**A table of bulk modulus, Debye temperature and minimum direct gap for crystals that contain yttrium**

We calculated the bulk modulus, Debye temperature and minimum direct gap of 8 crystals that contain yttrium with r2SCAN+D3(BJ), using the unnamed plane-wave code, and collected the results in the table.

```
crystal            bulk modulus (GPa)  elastic Debye temperature (K)  minimum direct gap (eV)
YSc2AlN4 (I4/mmm)               207.6                            816                    0.747
YScAlN3 (P3m1)                  209.8                            744                    1.901
YSc2GaN4 (I4/mmm)               201.1                            714                    0.886
YSc2InN4 (I4/mmm)               195.8                            672                    1.056
YScInN3 (P3m1)                  191.1                            602                    2.393
YScGaN3 (P3m1)                  201.7                            570                    2.185
Y2O3 (Ia-3)                     151.7                            491                    4.734
Y2O3 (P-3m1)                    154.5                            441                    5.266
```

Compare the Debye temperature and bulk modulus columns: a higher Debye temperature tends to go with a higher bulk modulus. YScGaN3 and YSc2InN4 break the rule: YSc2InN4 has a higher Debye temperature (672 K against 570 K) and still a lower bulk modulus (195.8 GPa against 201.7 GPa).